The table lists the density of states near the Fermi level and Fermi velocity of 11 crystals of three elements, calculated with LDA (VWN) in FLEUR. Before these calculations, the structures were relaxed with a different method, r2SCAN. The mean atomic mass was not calculated with the method above. It follows from the chemical formula.

```
crystal,structure,DOS within 0.2 eV of the Fermi level (states/eV per atom),mean Fermi velocity (×10⁵ m/s),mean atomic mass (u)
LiCu2Ge,Heusler,0.2,10.789,52
BSbP2,P3m1,0.3,11.753,49
InAgAu2,I-4m2,0.3,10.729,154
InNiSb,half-Heusler,0.4,7.508,98
Al2CuIr,P4mm,0.4,4.175,77
VWN2,Pmm2,0.5,3.956,66
Ni2CuSi,Heusler,0.5,6.104,52
ZrTiSi2,Pmmm,0.5,4.492,49
RuMoN2,R-3m,0.7,4.660,56
TiTaRu2,P4/mmm,0.8,2.931,108
TiTaW2,Pmmm,1.3,4.415,149
```

The density of states near the Fermi level and the Fermi velocity tend to move in opposite directions: a higher density of states near the Fermi level usually goes with a lower Fermi velocity. The tendency does not hold for RuMoN2 and Al2CuIr. Although the density of states near the Fermi level of RuMoN2 is higher (0.7 states/eV per atom against 0.4 states/eV per atom), its Fermi velocity is higher (4.660 ×10⁵ m/s against 4.175 ×10⁵ m/s). Another exception is found for TiTaW2. With 1.3 states/eV per atom, its density of states near the Fermi level is higher than the 0.5 states/eV per atom of VWN2, but its Fermi velocity (4.415 ×10⁵ m/s) is higher than that of VWN2 (3.956 ×10⁵ m/s). BSbP2 has the highest Fermi velocity in the table, 11.753 ×10⁵ m/s, and TiTaRu2 has the lowest, 2.931 ×10⁵ m/s.